**Crystals with the hcp structure compared by basal-plane Drude plasma energy, product of resistivity and mean free path, Fermi velocity and lattice parameter c**

The rows hold 7 crystals with the hcp structure. Their basal-plane Drude plasma energy, product of resistivity and mean free path, Fermi velocity and lattice parameter c are calculated values, obtained with r2SCAN in the unnamed code.

| crystal | basal-plane Drude plasma energy (eV) | resistivity × mean free path (×10⁻¹⁶ Ω m²) | mean Fermi velocity (×10⁵ m/s) | c (Å) |
|---|---|---|---|---|
| Os | 8.09 | 5.6 | 8.2 | 4.320 |
| Ir | 8.71 | 3.9 | 5.5 | 4.420 |
| Sc | 3.07 | 9.1 | 2.4 | 5.192 |
| Sn | 10.34 | 7.0 | 13.5 | 5.401 |
| Lu | 3.42 | 10.2 | 3.0 | 5.454 |
| La | 4.58 | 9.5 | 3.6 | 6.002 |
| Na | 6.11 | 14.3 | 10.9 | 6.170 |

No crystal in the table exceeds Sn in Fermi velocity, at 13.5 ×10⁵ m/s. None falls below Sc, at 2.4 ×10⁵ m/s. Where the Fermi velocity is higher, the basal-plane Drude plasma energy is mostly higher too. One exception is Na. Its Fermi velocity is higher than that of Ir, 10.9 ×10⁵ m/s against 5.5 ×10⁵ m/s. Yet its basal-plane Drude plasma energy is lower, 6.11 eV against 8.71 eV.